Using PBEsol as implemented in GPAW 26.7.0, the change in volume per atom and substitution energy were computed for 18 gallium-doped crystals. The table summarizes these values.

```
crystal     crystal structure                                                                defect  change in volume (%)  substitution energy (eV)
Ge                   P6_3/mmc                                            Ga-doped, cell of 36 atoms                  -0.8                       0.1
Si7Ge                      Cm                                            Ga-doped, cell of 32 atoms                   0.1                       0.5
GeSeS              I2_12_12_1                                            Ga-doped, cell of 36 atoms                  -1.5                       0.2
NbAl12                   Im-3                                            Ga-doped, cell of 26 atoms                  -0.1                       0.0
Si5Ge2Sn                 P3m1                                            Ga-doped, cell of 32 atoms                   0.2                       0.0
SiGe2                    P3m1  Ga-doped, +4.5% biaxial strain in the (0001) plane, cell of 24 atoms                   0.3                       0.2
Cd2SeS                   P3m1                                            Ga-doped, cell of 36 atoms                  -0.2                       0.7
SiGe7                    P3m1                                            Ga-doped, cell of 48 atoms                   0.3                       0.1
Cu2ZnSnSe4                I-4                                            Ga-doped, cell of 32 atoms                  -1.6                      -0.5
LiSb                   P4/mmm                                            Ga-doped, cell of 32 atoms                   1.1                       1.4
Si14GeSn                P-42m                                            Ga-doped, cell of 32 atoms                   0.5                       0.5
Ti10Si3Ge3              P-62m                                            Ga-doped, cell of 32 atoms                   0.5                       0.9
Si3Ge                      R3                                            Ga-doped, cell of 24 atoms                   0.1                       0.5
Si2Ge3Sn                   Cm                                            Ga-doped, cell of 24 atoms                  -2.1                      -0.2
Si3Sn                   P-4m2                                            Ga-doped, cell of 32 atoms                  -1.3                       0.0
SiGe                    P-3m1  Ga-doped, −1.2% biaxial strain in the (0001) plane, cell of 32 atoms                   0.5                       0.4
AlF3                     R-3c                                            Ga-doped, cell of 32 atoms                   0.7                       3.8
SiGe5                    C2/m                                            Ga-doped, cell of 24 atoms                   0.1                       0.3
```

Crystals with a larger change in volume per atom tend to have a higher substitution energy as well, although the relation is not strict. Not every pair follows this rule. With 0.3 % against -0.2 %, Ga-doped SiGe2 has a larger change in volume per atom than Ga-doped Cd2SeS, but its substitution energy is lower: 0.2 eV compared with 0.7 eV. The highest substitution energy in the table belongs to Ga-doped AlF3 (3.8 eV), while Ga-doped Cu2ZnSnSe4 has the lowest (-0.5 eV).